The following table holds calculated minimum direct gap and mean nearest-neighbour distance for 21 films with (110) faces. We run all calculations with r2SCAN in VASP.

\begin{tabular}{lrrrr}
\hline
crystal & crystal structure & film & minimum direct gap (eV) & mean nearest-neighbour distance (Å) \\
\hline
Rb2ICl(110) & P4/mmm & 11.7 Å & 4.37 & 3.47 \\
SrSe(110) & rock salt & 6.6 Å & 1.55 & 3.09 \\
CsKF2(110) & P4/mmm & 11.4 Å & 5.23 & 2.74 \\
AgInTe2(110) & I-42d & 4.5 Å & 1.99 & 2.72 \\
Mg2Si(110) & antifluorite & 9.0 Å & 0.87 & 2.69 \\
CdSe(110) & zinc blende & 8.7 Å & 1.78 & 2.61 \\
CdSnAs2(110) & I-42d & 8.7 Å & 1.00 & 2.60 \\
GaCuTe2(110) & I-42d & 6.4 Å & 0.89 & 2.55 \\
HfSnS4(110) & Imma & 10.3 Å & 1.44 & 2.45 \\
AlAs(110) & zinc blende & 12.2 Å & 1.95 & 2.44 \\
CdGeAs2(110) & I-42d & 4.3 Å & 1.16 & 2.41 \\
AlP(110) & zinc blende & 11.6 Å & 2.01 & 2.34 \\
CuCl(110) & zinc blende & 5.6 Å & 1.99 & 2.25 \\
YN(110) & rock salt & 6.9 Å & 1.25 & 2.23 \\
Cd2Sn3O8(110) & C2/m & 10.9 Å & 1.53 & 2.06 \\
ZnF2(110) & rutile & 6.8 Å & 4.00 & 1.97 \\
BP(110) & zinc blende & 16.0 Å & 1.75 & 1.94 \\
Mg3BN3(110) & P4/mmm & 4.4 Å & 1.71 & 1.75 \\
LiSi2N3(110) & Cmc2\_1 & 4.6 Å & 4.00 & 1.72 \\
LuPO4(110) & I4\_1/amd & 4.8 Å & 4.93 & 1.66 \\
SiN2(110) & Pa-3 & 7.9 Å & 1.01 & 1.60 \\
\hline
\end{tabular}

Across the table, mean nearest-neighbour distance and minimum direct gap vary without a clear pattern between them. Compare ZnF2(110) and BP(110): almost equal in mean nearest-neighbour distance (1.97 Å, 1.94 Å), they part clearly in minimum direct gap (4.00 eV, 1.75 eV). At the top of the range for minimum direct gap stands CsKF2(110) with 5.23 eV. At the bottom stands Mg2Si(110) with 0.87 eV.